# Minimum direct gaps for crystals of three elements: calculated values

For 7 crystals of three elements, we calculated minimum direct gaps with HSEsol as implemented in the unnamed code, and the results are collected below. The structures used here had already been relaxed with PBEsol. The mean atomic mass in the table is not a calculated result: it follows directly from the chemical formula.

```
crystal   structure  minimum direct gap (eV)  mean atomic mass (u)
K5Ba2Sb3     I4/mmm                      1.1                 83.54
Ga3Sb2P        Imm2                      0.8                 80.61
Zn5Se2S3         C2                      2.9                 58.10
ScBO3          R-3c                      6.3                 20.75
Ag2CO3       P2_1/m                      2.6                 45.96
ZrTi3O8          P2                      4.4                 30.23
GaCuO2     P6_3/mmc                      3.8                 41.32
```

For most of these crystals, a higher mean atomic mass goes along with a smaller minimum direct gap. Look at K5Ba2Sb3 and Ga3Sb2P to see that the rule is not strict: K5Ba2Sb3 has a higher mean atomic mass (83.54 u against 80.61 u), but a larger minimum direct gap (1.1 eV against 0.8 eV). Of all entries, ScBO3 has the largest minimum direct gap, at 6.3 eV, and Ga3Sb2P the smallest, at 0.8 eV. Among the crystals that contain oxygen, 4 in number, the mean minimum direct gap is 4.3 eV. For the other crystals it is 1.6 eV.